Below are minimum direct gaps of 14 crystals that contain oxygen. None of the values is measured. They were computed in Quantum ESPRESSO with WC. The geometries are PBE-relaxed. Unlike the other columns, the mean atomic mass is taken from the formula.

```json
[
  {"crystal": "La3ScO6 (R-3)", "mean atomic mass (u)": 55.8, "minimum direct gap (eV)": 3.92},
  {"crystal": "LaYSc2O6 (Pm)", "mean atomic mass (u)": 41.4, "minimum direct gap (eV)": 3.41},
  {"crystal": "BaTiO3 (P6_3/mmc)", "mean atomic mass (u)": 46.6, "minimum direct gap (eV)": 1.78},
  {"crystal": "BaZrO3 (cubic perovskite)", "mean atomic mass (u)": 55.3, "minimum direct gap (eV)": 3.32},
  {"crystal": "In2O3 (Ia-3)", "mean atomic mass (u)": 55.5, "minimum direct gap (eV)": 0.81},
  {"crystal": "KLaZr2O6 (Amm2)", "mean atomic mass (u)": 45.6, "minimum direct gap (eV)": 3.54},
  {"crystal": "Mg3P2O8 (P2_1/c)", "mean atomic mass (u)": 20.2, "minimum direct gap (eV)": 5.13},
  {"crystal": "K2CO3 (C2/c)", "mean atomic mass (u)": 23.0, "minimum direct gap (eV)": 3.78},
  {"crystal": "MgTi2O5 (Pmmn)", "mean atomic mass (u)": 25.0, "minimum direct gap (eV)": 3.14},
  {"crystal": "ZrHfGe2O8 (I-4)", "mean atomic mass (u)": 45.2, "minimum direct gap (eV)": 3.89},
  {"crystal": "TiO2 (I4_1/amd)", "mean atomic mass (u)": 26.6, "minimum direct gap (eV)": 2.39},
  {"crystal": "YTaO4 (Pbcn)", "mean atomic mass (u)": 55.6, "minimum direct gap (eV)": 3.38},
  {"crystal": "AsPO4 (Cmcm)", "mean atomic mass (u)": 28.3, "minimum direct gap (eV)": 1.44},
  {"crystal": "LuAlO3 (I4/mcm)", "mean atomic mass (u)": 50.0, "minimum direct gap (eV)": 4.02}
]
```

For minimum direct gap, Mg3P2O8 leads with 5.13 eV. In2O3 comes last with 0.81 eV. There is no clear pattern between the mean atomic mass and the minimum direct gap in this data. Compare In2O3 and YTaO4. Their mean atomic masses are 55.5 u and 55.6 u, nearly equal. Their minimum direct gaps are 0.81 eV and 3.38 eV, clearly apart.